Results for crystals that contain zinc: density and formation energy

The following values are calculated, not measured: density and formation energy for 9 crystals that contain zinc, obtained with N12 in VASP 6.6.1. The mean atomic mass requires no calculation beyond the formula itself.

```
crystal     structure  density (g/cm³)  mean atomic mass (u)  formation energy (eV/atom)
Sr2ZnBiP       P2_1/m            5.285                    96                     -0.6566
MgZn5Se6         Pmm2            4.960                    69                     -0.7066
Zn2Pb2As3P         C2            6.476                   100                      0.0461
ZnGeAs2         I-42d            5.348                    72                     -0.1384
TiZn2PbO6          R3            7.186                    48                     -1.6746
HfTiZn2O6          R3            7.061                    45                     -2.4840
ZnWO4            P2/c            7.963                    52                     -1.9132
ZrTiZn2O6          R3            5.638                    37                     -2.4417
ZnSnSb2         I-42d            5.668                   107                     -0.0266
```

The formation energy ranges from -2.4840 eV/atom for HfTiZn2O6 to 0.0461 eV/atom for Zn2Pb2As3P. There is a general tendency for the mean atomic mass to be higher in crystals whose formation energy is higher, with some departures. Compare Zn2Pb2As3P with ZnSnSb2. The formation energy is 0.0461 eV/atom for Zn2Pb2As3P and -0.0266 eV/atom for ZnSnSb2, so it is higher for Zn2Pb2As3P, yet the mean atomic mass of Zn2Pb2As3P, 100 u, is lower than the 107 u of ZnSnSb2. For the 4 crystals that contain oxygen, the formation energy averages -2.1284 eV/atom. The remaining crystals average -0.2964 eV/atom. Calculations of this kind do not establish whether all of these crystals can actually be made, and some of them exist only on paper.